### Calculated mean nearest-neighbour distance and surface energy of films with (110) faces

The table lists the mean nearest-neighbour distance and surface energy of 9 films with (110) faces. All values were calculated with PET-MAD-S 1.6 in UPET.

| crystal | crystal structure | film | mean nearest-neighbour distance (Å) | surface energy (J/m²) |
|---|---|---|---|---|
| CsCl(110) | rock salt | 14.6 Å | 3.3989 | 0.2 |
| YHg(110) | CsCl type | 10.4 Å | 3.2007 | 1.1 |
| Sn(110) | I4/mmm | 20.1 Å | 3.1962 | 0.4 |
| CaSe(110) | rock salt | 10.4 Å | 2.9010 | 0.9 |
| InAs(110) | rock salt | 16.0 Å | 2.7733 | 0.6 |
| Cu(110) | fcc | 7.6 Å | 2.4490 | 1.9 |
| AlAs(110) | zinc blende | 8.1 Å | 2.4296 | 0.8 |
| ScInN2(110) | P4/mmm | 4.5 Å | 2.2008 | 1.1 |
| HfO2(110) | I4_1/amd | 4.2 Å | 1.9524 | 2.1 |

The surface energy mostly runs against the mean nearest-neighbour distance. A larger mean nearest-neighbour distance usually comes with a lower surface energy. Compare YHg(110) with InAs(110). With 3.2007 Å against 2.7733 Å, YHg(110) has the larger mean nearest-neighbour distance. Its surface energy, however, is higher, at 1.1 J/m² against 0.6 J/m². Compare Cu(110) and AlAs(110). Their mean nearest-neighbour distances nearly match at 2.4490 Å and 2.4296 Å, while their surface energies are 1.9 J/m² and 0.8 J/m².